### Mean nearest-neighbour distance, band gap and energy above the bulk results for sheets that contain iodine

All values in this table were calculated with rev-vdW-DF2, using VASP. It covers the mean nearest-neighbour distance, band gap and energy above the bulk of 6 sheets that contain iodine.

| crystal | form | mean nearest-neighbour distance (Å) | band gap (eV) | energy above the bulk (J/m²) |
|---|---|---|---|---|
| CrPI | single layer | 2.505 | 0.0 | 0.44 |
| GeI2 | 3 layers | 3.018 | 2.0 | 0.22 |
| FeCuI4 | single layer | 2.729 | 0.0 | 0.25 |
| YbGePI | single layer | 2.763 | 1.1 | 0.38 |
| TlI | 4 layers | 3.319 | 2.1 | 0.33 |
| CoI2O8 | 2 layers | 1.828 | 0.0 | 0.23 |

Crystals with a larger mean nearest-neighbour distance generally had a larger band gap as well. FeCuI4 and YbGePI had nearly the same mean nearest-neighbour distance (2.729 Å and 2.763 Å) but clearly different band gap: 0.0 eV against 1.1 eV.